# Calculated mean nearest-neighbour distance, work function and surface energy of films with (11-20) faces that contain titanium

The table below gives the mean nearest-neighbour distance, work function and surface energy of 9 films with (11-20) faces that contain titanium. All values were obtained from PBEsol calculations carried out in VASP.

```
crystal          crystal structure   film  mean nearest-neighbour distance (Å)  work function (eV)  surface energy (J/m²)
TiW2(11-20)              CdI2 type  8.9 Å                               2.6274                4.70                  2.914
TiVCN(11-20)                   R3m  5.9 Å                               1.9535                3.96                  3.111
TiNb3CN3(11-20)                R3m  4.6 Å                               2.0836                3.90                  2.892
ZrTi2(11-20)                 P-6m2  4.7 Å                               2.7149                3.71                  1.834
TiWN(11-20)                   P3m1  7.5 Å                               2.0211                3.67                  3.025
Ti4CN3(11-20)                 R-3m  4.5 Å                               2.0506                3.60                  3.365
TiAl(11-20)                WC type  5.7 Å                               2.6846                3.54                  1.655
Ti(11-20)                      hcp  8.7 Å                               2.7290                3.27                  2.066
ZrTiN2(11-20)                 R-3m  4.7 Å                               2.1015                3.09                  2.957
```

The mean nearest-neighbour distance broadly decreases as the surface energy increases across the table. This tendency is not without exceptions. Ti(11-20) has a higher surface energy than TiAl(11-20) (2.066 J/m² against 1.655 J/m²), yet its mean nearest-neighbour distance is larger (2.7290 Å against 2.6846 Å).